Computed density of states near the Fermi level, mean nearest-neighbour distance, density and formation energy of crystals that contain lithium

The table lists density of states near the Fermi level, mean nearest-neighbour distance, density and formation energy for 10 crystals that contain lithium. All values were calculated with r2SCAN in the unnamed plane-wave code.

```
crystal,structure,DOS within 0.2 eV of the Fermi level (states/eV per atom),mean nearest-neighbour distance (Å),density (g/cm³),formation energy (eV/atom)
LiCdPt6,P4/mmm,0.70,2.730,17.66,-0.337
LiZnPt2,P4/mmm,0.23,2.575,14.43,-0.605
LiAgAuSn,F-43m,0.22,2.859,9.93,-0.265
LiZnAuSn,F-43m,0.22,2.830,9.23,-0.221
LiMgAuSn,F-43m,0.15,2.869,7.92,-0.421
LiZrNbCo,Pmm2,0.86,2.577,6.60,0.257
LiAg,CsCl type,0.28,2.720,6.15,-0.159
LiY6Ag,P-6m2,1.26,3.340,4.69,0.108
LiAlGa,P6_3/mmc,0.22,2.663,3.37,-0.170
Li7Mg,P-6m2,0.46,3.058,0.73,-0.015
```

- Crystals with a higher density mostly have a lower formation energy.
- LiZrNbCo and LiAlGa go against the tendency. The density is higher for LiZrNbCo, at 6.60 g/cm³ against 3.37 g/cm³. Its formation energy is still higher, at 0.257 eV/atom against -0.170 eV/atom.
- The highest formation energy belongs to LiZrNbCo. The lowest belongs to LiZnPt2.